For 10 crystals that contain boron, the bulk modulus and Drude plasma energy given below were obtained from PBEsol calculations carried out in Quantum ESPRESSO.

```
crystal	structure	bulk modulus (GPa)	Drude plasma energy (eV)
InBP2	R-3m	82	8.74
NbB2	P6/mmm	302	8.49
MoB2	P6/mmm	321	8.31
HfB	rock salt	182	7.13
VB2	P6/mmm	300	6.13
HfVB2	P4/mmm	200	5.88
ScB2	P6/mmm	200	5.65
YB2	P6/mmm	173	5.28
HfB2	P6/mmm	264	4.74
TiB2	P6/mmm	266	3.61
```

Drude plasma energy and bulk modulus do not appear to be related in any clear way here. With 8.74 eV, InBP2 has the highest Drude plasma energy of all entries, whereas the Drude plasma energy of TiB2, 3.61 eV, is the lowest.